## Band gaps for a set of crystals of space group P4/mmm

Here we look at 10 crystals of space group P4/mmm. Their band gaps were calculated in VASP with mBJ, and the table below shows the results. The crystal structures used here had been relaxed beforehand with PBE. Keep in mind that the mean atomic mass needs no calculation at all: the formula alone determines it.

```
crystal     band gap (eV)  mean atomic mass (u)
LiAgCl2              3.11                 46.43
ZrHfPb2O6            3.47                 78.01
Ba3Zr2HfO9           4.15                 61.13
ZrHfGe2O6            2.24                 51.10
TaGaSn2O6            2.30                 58.41
Ti2SnPbO6            1.67                 51.76
TaInSn2O6            2.54                 62.92
Ca2ScNbO6            2.17                 31.40
ZrSnPb2O6            3.22                 72.03
ZrHfSn2O6            2.59                 60.31
```

The band gap is largest for Ba3Zr2HfO9, at 4.15 eV, and smallest for Ti2SnPbO6, at 1.67 eV. If you plot the mean atomic mass against the band gap, most points follow a rising trend, so a larger band gap usually means a higher mean atomic mass.

Contrary to this tendency, LiAgCl2 has a larger band gap than TaGaSn2O6 (3.11 eV against 2.30 eV), while its mean atomic mass is lower (46.43 u against 58.41 u). If we follow one element down its group of the periodic table, keeping the rest fixed, the band gap rises at each step: ZrHfGe2O6 2.24 eV, ZrHfSn2O6 2.59 eV, ZrHfPb2O6 3.47 eV. The 5 crystals that contain zirconium have a mean band gap of 3.13 eV, while the others average 2.36 eV.